# Table of elastic constant C13, shear modulus and elastic constant C11 for crystals of three elements

Below are elastic constant C13, shear modulus and elastic constant C11 of 10 crystals of three elements. All values were calculated in UPET with PET-OMAD-S.

```json
[
  {"crystal": "HfTaN", "structure": "P4/nmm", "C13 (GPa)": 120, "shear modulus (GPa)": 71, "C11 (GPa)": 308.0},
  {"crystal": "Zr2Al3Ga3", "structure": "I-4m2", "C13 (GPa)": 57, "shear modulus (GPa)": 70, "C11 (GPa)": 180.0},
  {"crystal": "Zn6As3P", "structure": "R-3m", "C13 (GPa)": 53, "shear modulus (GPa)": 20, "C11 (GPa)": 98.8},
  {"crystal": "CdSnSb2", "structure": "R3m", "C13 (GPa)": 25, "shear modulus (GPa)": 14, "C11 (GPa)": 66.0},
  {"crystal": "ZrTaN2", "structure": "P-6m2", "C13 (GPa)": 161, "shear modulus (GPa)": 152, "C11 (GPa)": 490.9},
  {"crystal": "BNO4", "structure": "I-4", "C13 (GPa)": 90, "shear modulus (GPa)": 106, "C11 (GPa)": 264.3},
  {"crystal": "TlCu2Se2", "structure": "I4/mmm", "C13 (GPa)": 31, "shear modulus (GPa)": 17, "C11 (GPa)": 77.1},
  {"crystal": "LuAlP2", "structure": "P3m1", "C13 (GPa)": 52, "shear modulus (GPa)": 16, "C11 (GPa)": 93.4},
  {"crystal": "AlCuIr2", "structure": "P4/mmm", "C13 (GPa)": 192, "shear modulus (GPa)": 100, "C11 (GPa)": 396.2},
  {"crystal": "Si2SnPb", "structure": "P3m1", "C13 (GPa)": 29, "shear modulus (GPa)": 26, "C11 (GPa)": 86.8}
]
```

The highest shear modulus belongs to ZrTaN2, at 152 GPa. The lowest shear modulus belongs to CdSnSb2, at 14 GPa. Where the elastic constant C11 is higher, the shear modulus is mostly higher as well. Compared with BNO4, HfTaN has the higher elastic constant C11 (308.0 GPa against 264.3 GPa), yet its shear modulus of 71 GPa is lower than the 106 GPa of BNO4. The 3 crystals that contain nitrogen have a mean shear modulus of 110 GPa, the others one of 38 GPa.